The values in this table are minimum direct gaps for 7 crystals of space group I-42d that contain oxygen, calculated in VASP 6.6.1 at the HSE06 level. The atomic positions and cell shapes were taken from a prior PBEsol relaxation. Keep in mind that the average atomic mass is simply worked out from the formula and involves no calculation of the crystal.

```json
[
  {"crystal": "Cd2GeO4", "mean atomic mass (u)": 51.6, "minimum direct gap (eV)": 2.7},
  {"crystal": "CuBO2", "mean atomic mass (u)": 26.6, "minimum direct gap (eV)": 3.1},
  {"crystal": "Zn2GeO4", "mean atomic mass (u)": 38.2, "minimum direct gap (eV)": 3.9},
  {"crystal": "SnO2", "mean atomic mass (u)": 50.2, "minimum direct gap (eV)": 3.9},
  {"crystal": "Mg2GeO4", "mean atomic mass (u)": 26.5, "minimum direct gap (eV)": 5.2},
  {"crystal": "GeO2", "mean atomic mass (u)": 34.9, "minimum direct gap (eV)": 5.9},
  {"crystal": "SiO2", "mean atomic mass (u)": 20.0, "minimum direct gap (eV)": 7.6}
]
```

Of all the entries, SiO2 comes out with the largest minimum direct gap (7.6 eV) and Cd2GeO4 with the smallest (2.7 eV). Crystals with a higher mean atomic mass tend to have a smaller minimum direct gap, though this is a tendency rather than a strict rule. Zn2GeO4 goes against this. Its mean atomic mass is higher than that of CuBO2 (38.2 u against 26.6 u), yet its minimum direct gap is larger (3.9 eV against 3.1 eV). The series SiO2 7.6 eV, GeO2 5.9 eV, SnO2 3.9 eV changes one element down a group, and the minimum direct gap decreases each time. CuBO2 and Mg2GeO4 have nearly the same mean atomic mass (26.6 u and 26.5 u), but their minimum direct gaps differ clearly, at 3.1 eV and 5.2 eV.